We calculate the mean nearest-neighbour distance and formation energy of 9 crystals of space group P-62m with r2SCAN+rVV10, using VASP 6.6.1, and collect the values in the table below. We take the mean atomic mass from the formula, not from the calculations.

| crystal | mean nearest-neighbour distance (Å) | formation energy (eV/atom) | mean atomic mass (u) |
|---|---|---|---|
| BSbN2 | 1.668 | 0.36 | 40.1 |
| GaPN2 | 1.733 | 0.09 | 32.2 |
| InBN2 | 1.630 | -0.24 | 38.4 |
| GaBN2 | 1.559 | -0.69 | 27.1 |
| ScNiGe | 2.558 | -0.82 | 58.8 |
| CaAgP | 2.749 | -0.87 | 59.6 |
| ScBN2 | 1.628 | -1.04 | 20.9 |
| AlBN2 | 1.550 | -1.12 | 16.5 |
| TaN | 2.083 | -1.44 | 97.5 |

AlBN2 marks the lower end of the mean nearest-neighbour distance values with 1.550 Å, and CaAgP the upper end with 2.749 Å. A higher mean atomic mass tends to go with a larger mean nearest-neighbour distance in this table.

BSbN2 departs from this tendency: its mean atomic mass is higher than that of GaPN2 (40.1 u against 32.2 u), yet its mean nearest-neighbour distance is smaller (1.668 Å against 1.733 Å). Replacing one element by the next heavier one in its group raises the mean nearest-neighbour distance at each step: AlBN2 1.550 Å, GaBN2 1.559 Å, InBN2 1.630 Å.